# Summary: mean nearest-neighbour distance and transverse speed of sound of crystals that contain antimony

I calculated the mean nearest-neighbour distance and transverse speed of sound of 18 crystals that contain antimony with PET-OMAD-S, using UPET, and the values are collected below.

```
crystal         structure  mean nearest-neighbour distance (Å)  transverse speed of sound (km/s)
AlGaIn2Sb4             Cm                                 2.70                              2.12
SrOs4Sb12            Im-3                                 2.68                              2.13
Al4SbP3             P-43m                                 2.42                              3.50
TaAl2SbO8              P2                                 1.90                              3.96
MgPtSb       half-Heusler                                 2.72                              1.95
Mg4AgAu3Sb4         P-43m                                 2.78                              1.60
Ga3In2Sb5             R3m                                 2.69                              2.00
Mg2AgPdSb2          P-4m2                                 2.73                              1.99
Ga2BSbAs2           I-4m2                                 2.34                              2.64
GaInSb2             I-42d                                 2.69                              1.97
Ga4Sb3P              Amm2                                 2.51                              2.32
K2AuSb               Cmcm                                 3.09                              1.26
Al6Sb3AsP2             Cm                                 2.46                              2.96
Al2In2Sb3P            R3m                                 2.61                              2.12
Al2SbAs              P3m1                                 2.52                              2.70
GaBSbP                R3m                                 2.13                              3.24
Al3Ga3Sb5As          P3m1                                 2.60                              2.40
SrAuSb           P6_3/mmc                                 2.95                              1.93
```

The mean nearest-neighbour distance ranges from 1.90 Å for TaAl2SbO8 to 3.09 Å for K2AuSb. Crystals with a higher transverse speed of sound mostly have a smaller mean nearest-neighbour distance. An exception to this tendency: Al6Sb3AsP2 has a transverse speed of sound of 2.96 km/s, above the 2.64 km/s of Ga2BSbAs2, but its mean nearest-neighbour distance (2.46 Å) is larger than that of Ga2BSbAs2 (2.34 Å).